**Formation energies of crystals of space group Pmm2**

We calculated the formation energies of 8 crystals of space group Pmm2. The method was rev-vdW-DF2. The calculations ran in CP2K. The column with the mean atomic mass needs no calculation. The formula determines it.

```
crystal	mean atomic mass (u)	formation energy (eV/atom)
ReW3Se8	114	-0.414
Ti2ReWS8	60	-1.112
SiSnC2	43	0.766
TaNbW2Se8	106	-0.675
NbW2MoS8	68	-1.117
TiNb2MoSe8	80	-0.827
ReWMo2S8	68	-0.896
Ta5NbN6	90	-1.465
```

There is no clear link between the mean atomic mass and the formation energy in this set. Group the crystals by whether they contain niobium. There are 4 that do, with a mean formation energy of -1.021 eV/atom. The others have a mean formation energy of -0.414 eV/atom.